**Computed mean nearest-neighbour distance, maximum atomic spin moment and formation energy for crystals that contain tungsten**

We calculated the mean nearest-neighbour distance, maximum atomic spin moment and formation energy of 6 crystals that contain tungsten with PBE+D3(BJ), running the calculations in VASP. The table gathers the results.

```
crystal,structure,mean nearest-neighbour distance (Å),max. spin moment of an atom (μB),formation energy (eV/atom)
ReWTeSe3,Imm2,2.5558,0.47,-0.186
ReW3Se2S6,P3m1,2.4259,0.37,-0.696
VWSe2S2,P-3m1,2.4181,0.78,-0.791
VW3Se2S6,P3m1,2.4136,0.71,-0.854
V2W2SeS7,Pm,2.3837,0.68,-0.919
NbVW2S8,Pmm2,2.3932,0.77,-1.002
```

Sort the rows by mean nearest-neighbour distance and the formation energy mostly climbs along with it, so a larger mean nearest-neighbour distance usually means a higher formation energy. NbVW2S8 and V2W2SeS7 run against this tendency. NbVW2S8 has the larger mean nearest-neighbour distance of the two (2.3932 Å and 2.3837 Å), while its formation energy is lower (-1.002 eV/atom and -0.919 eV/atom). Scanning the mean nearest-neighbour distance column, you will find the largest value for ReWTeSe3, at 2.5558 Å, and the smallest for V2W2SeS7, at 2.3837 Å. These calculations do not settle whether all of the crystals can be made. Some of them have so far only been studied on paper.